## Densities of states near the Fermi level across crystals that contain carbon

For this table we took 11 crystals that contain carbon and ran GFN1-xTB calculations in tblite to get their densities of states near the Fermi level. The structures we used had already been relaxed with PBEsol, a different method from the one used here. The mean atomic mass was simply worked out from each formula and was not part of the calculated results.

```
crystal     structure  mean atomic mass (u)  DOS within 0.2 eV of the Fermi level (states/eV per atom)
Si3GeSnC3         R3m                 38.95                                                       0.11
TaSi3C4          P3m1                 39.16                                                       0.39
Si5Ge2C3          R3m                 32.17                                                       0.19
Si2GeC2           R3m                 30.56                                                       0.14
SiC               R3m                 20.05                                                       0.14
NbSi3C4          P3m1                 28.15                                                       0.57
Si5SnC4            Cm                 30.72                                                       0.17
Si3GeC             Cm                 33.78                                                       0.05
Si3Ge5C2          R3m                 47.14                                                       0.13
Si3Ge2PbC2         Cm                 57.59                                                       0.19
TaSi4C5          P3m1                 35.33                                                       0.29
```

Between mean atomic mass and density of states near the Fermi level we found no clear relation in this table. When we split the table, the 6 crystals that contain germanium averaged a density of states near the Fermi level of 0.14 states/eV per atom and the rest one of 0.31 states/eV per atom.